Calculations with MACE-MPA-0, carried out in MACE 0.3.16, gave the Poisson's ratio and elastic constant C13 of 16 crystals that contain copper shown in the table. The mean atomic mass column was determined from the composition alone and did not depend on the calculations.

\begin{tabular}{lrrr}
\hline
crystal & Poisson's ratio & mean atomic mass (u) & C13 (GPa) \\
\hline
InCuSnBi (P3m1) & 0.374 & 126.5 & 34 \\
LuCoCuP2 (I-4m2) & 0.304 & 71.9 & 107 \\
Al2CuPt2 (P3m1) & 0.367 & 101.5 & 105 \\
Al2CoCu (R3m) & 0.336 & 44.1 & 81 \\
CuPdSn (I4/mmm) & 0.370 & 96.2 & 91 \\
CuSiO3 (R3c) & 0.309 & 27.9 & 118 \\
Al3CuAg (R3m) & 0.351 & 50.5 & 68 \\
KNa2CuO2 (I4mm) & 0.403 & 30.1 & 29 \\
GaCuO2 (P-6m2) & 0.454 & 41.3 & 129 \\
ScCuSn2O6 (R3) & 0.313 & 44.2 & 77 \\
CuCl (wurtzite) & 0.383 & 49.5 & 29 \\
FeCu (P4/mmm) & 0.339 & 59.7 & 120 \\
Al4Ni3Cu3Ag2 (P3m1) & 0.390 & 57.5 & 81 \\
Cu2PtRh (P3m1) & 0.339 & 106.3 & 107 \\
Cu2PS4 (I-42m) & 0.292 & 40.9 & 35 \\
Al3Ni2Cu (P4mm) & 0.386 & 43.6 & 118 \\
\hline
\end{tabular}

Within this table, the elastic constant C13 could not be predicted from the Poisson's ratio.